So we have 14 crystals that contain titanium. For each, the table shows the density, volume per atom and formation energy, calculated with PET-MAD-S 1.6. The code was UPET 0.3.1.

\begin{tabular}{lrrr}
\hline
crystal & density (g/cm³) & volume per atom (Å³) & formation energy (eV/atom) \\
\hline
TiTaNbN3 (Imm2) & 9.777 & 10.30 & -1.42 \\
TiSi2 (fluorite) & 3.342 & 17.23 & 0.07 \\
ZrHf2TiN4 (Pmm2) & 10.104 & 11.34 & -1.93 \\
Hf2Ti3NbN6 (C2/m) & 8.931 & 10.50 & -1.82 \\
TiTaNb5Ru7 (Amm2) & 10.575 & 15.71 & -0.36 \\
Ti2TaW (Heusler) & 11.462 & 16.68 & 0.07 \\
HfTi2MoN4 (I-4m2) & 8.684 & 10.19 & -1.53 \\
TiTaAlC (P6\_3mc) & 7.978 & 13.94 & -0.75 \\
TiIrSi2 (Pmn2\_1) & 8.733 & 14.08 & -0.62 \\
HfTiVN3 (P3m1) & 8.841 & 10.00 & -1.70 \\
TiAl6W (C2/m) & 5.396 & 15.14 & -0.34 \\
Zr2HfTi2N5 (R-3m) & 7.933 & 11.03 & -1.94 \\
Ti3CN2 (I4/mmm) & 5.196 & 9.78 & -1.71 \\
TiMoSi4 (P2\_1/m) & 5.088 & 13.93 & -0.36 \\
\hline
\end{tabular}

Now compare the volume per atom with the formation energy. A larger volume per atom mostly comes with a higher formation energy. Here's an exception. The volume per atom of ZrHf2TiN4, 11.34 Å³, is larger than the 10.19 Å³ of HfTi2MoN4. Even so, the formation energy of ZrHf2TiN4 is lower: -1.93 eV/atom, where HfTi2MoN4 has -1.53 eV/atom. There are 7 crystals here that contain nitrogen. On average their volume per atom is 10.45 Å³, against 15.24 Å³ for the remaining ones. The volume per atom runs from 9.78 Å³ for Ti3CN2 up to 17.23 Å³ for TiSi2. A caveat. Not all of these crystals may be makeable. This kind of calculation does not say. Some are known only on paper.